Calculated formation energy and density of crystals of space group Cm

For 9 crystals of space group Cm, formation energy and density were computed with UPET 0.3.1 at the PET-OMat-S+D3(BJ) level and are collected below.

| crystal | formation energy (eV/atom) | density (g/cm³) |
|---|---|---|
| AlGa5Sb6 | −0.0818 | 5.306 |
| AlGaIn3As5 | −0.2298 | 5.186 |
| AlIn4Sb2P3 | −0.1383 | 4.945 |
| AlGaIn2As3P | −0.2571 | 4.867 |
| GaIn4AsP4 | −0.2102 | 4.849 |
| Al5Ga3Sb8 | −0.0675 | 4.712 |
| Mg2Zn4Te3S3 | −0.7280 | 4.396 |
| Al3In3As2P4 | −0.3336 | 4.102 |
| NbBr2Cl2 | −1.3407 | 3.949 |

Densities range from 3.949 g/cm³ for NbBr2Cl2 to 5.306 g/cm³ for AlGa5Sb6. In general, density and formation energy rise together in this set. For AlGaIn3As5 and Al5Ga3Sb8, the trend is reversed: 5.186 g/cm³ against 4.712 g/cm³ in density, but −0.2298 eV/atom against −0.0675 eV/atom in formation energy, so the formation energy of AlGaIn3As5 is lower.